Crystals of space group I4/mmm: maximum zone-centre phonon frequency without LO shift and volume per atom

The following table holds calculated maximum zone-centre phonon frequency without LO shift and volume per atom for 10 crystals of space group I4/mmm. VASP was used with r2SCAN for all of them.

| crystal | max. phonon at Γ, no LO shift (cm⁻¹) | volume per atom (Å³) |
|---|---|---|
| Y2Al3N5 | 887.41 | 11.345 |
| P2SeO2 | 477.77 | 12.645 |
| CeCu2Si2 | 430.27 | 16.119 |
| GdPd2P2 | 453.48 | 16.629 |
| MnAu2 | 177.06 | 16.759 |
| ScAu2 | 213.47 | 18.366 |
| BaFe2As2 | 319.39 | 19.486 |
| YAu2 | 166.90 | 20.874 |
| BaAg2Se2 | 165.50 | 25.039 |
| Ca4Sb2O | 351.60 | 25.704 |

Compare the volume per atom with the maximum zone-centre phonon frequency without LO shift. Where the volume per atom is larger, the maximum zone-centre phonon frequency without LO shift tends to be lower. An exception is Ca4Sb2O. Its volume per atom of 25.704 Å³ is larger than the 16.759 Å³ of MnAu2. Its maximum zone-centre phonon frequency without LO shift of 351.60 cm⁻¹ is higher than the 177.06 cm⁻¹ of MnAu2. Ca4Sb2O has the largest volume per atom, with 25.704 Å³. Y2Al3N5 has the smallest, with 11.345 Å³.